Below, 18 films with (110) faces are listed together with their surface energy, work function and density of states near the Fermi level. All values were computed in GPAW 26.7.0 with PBEsol.

```
crystal        crystal structure    film  surface energy (J/m²)  work function (eV)  DOS within 0.2 eV of the Fermi level (states/eV per atom)
SrZn2N2(110)                P2/m   5.1 Å                  0.194               2.892                                                      0.063
TaNbC2(110)               P4/mmm  11.1 Å                  1.796               3.703                                                      0.352
AlCu(110)                 P4/mmm   4.0 Å                  1.399               4.564                                                      0.355
Ga2Cu(110)          antifluorite   6.1 Å                  1.073               4.489                                                      0.422
Al(110)                      fcc   9.9 Å                  1.178               4.011                                                      0.514
YAl(110)               CsCl type  12.6 Å                  1.260               3.545                                                      0.522
Ta2AlGa(110)                Pmmm  11.6 Å                  1.862               4.691                                                      0.530
Al2NiRh(110)              P4/mmm   4.1 Å                  1.945               4.842                                                      0.566
FeCo(110)              CsCl type  15.8 Å                  2.644               5.024                                                      0.673
W6Mo(110)                   C2/m  13.0 Å                  3.798               4.633                                                      0.673
CdCoNiGe(110)               P4mm   8.0 Å                  1.280               4.589                                                      0.675
LiMg(110)              CsCl type   4.8 Å                  0.651               3.236                                                      0.690
W3Mo2(110)                  C2/m   8.4 Å                  3.594               4.316                                                      0.750
ScAg(110)              CsCl type  12.0 Å                  1.276               3.670                                                      0.948
Ir(110)                      fcc   8.1 Å                  3.304               5.080                                                      1.159
FeCo2Pt3(110)             P4/mmm   7.5 Å                  2.538               5.135                                                      1.240
CoNiPd2(110)                Pmm2   4.3 Å                  1.833               5.143                                                      1.251
NiCu(110)              CsCl type   7.9 Å                  2.023               5.039                                                      1.381
```

Work function and surface energy are positively correlated in this set: crystals whose work function is larger mostly have a higher surface energy. One exception concerns CoNiPd2(110) and W6Mo(110). The work function is larger for CoNiPd2(110) (5.143 eV) than for W6Mo(110) (4.633 eV), whereas the surface energy is lower for CoNiPd2(110) (1.833 J/m²) than for W6Mo(110) (3.798 J/m²).